For each of 11 crystals that contain sulfur, the table lists the formation energy and volume per atom. These are computed values, obtained with PBE+D3(BJ) as implemented in VASP.

| crystal | formation energy (eV/atom) | volume per atom (Å³) |
|---|---|---|
| Re3WSe4S4 (R3m) | -0.40 | 18.2 |
| Re4TeSe4S3 (Cm) | -0.26 | 19.3 |
| As8S9 (R-3m) | -0.17 | 20.0 |
| ZrVSe2S2 (P3m1) | -1.10 | 20.3 |
| Mo2Te2SeS (P3m1) | -0.51 | 21.1 |
| TiSnSe3S (P3m1) | -0.76 | 22.7 |
| AlInCdS4 (R3m) | -0.78 | 22.7 |
| Ga2SeS (P-3m1) | -0.63 | 23.0 |
| Sn3TeSeS4 (P3m1) | -0.39 | 24.3 |
| Hf2Sn2Te3Se2S3 (Pm) | -0.73 | 26.6 |
| In3Sb3Te4SeS4 (Cm) | -0.33 | 26.7 |

The largest volume per atom in the table belongs to In3Sb3Te4SeS4, at 26.7 Å³. The smallest belongs to Re3WSe4S4, at 18.2 Å³. The volume per atom does not follow the formation energy in any clear way here. Averaged over the 3 crystals that contain tin, the volume per atom is 24.5 Å³. The remaining crystals give a mean of 21.4 Å³.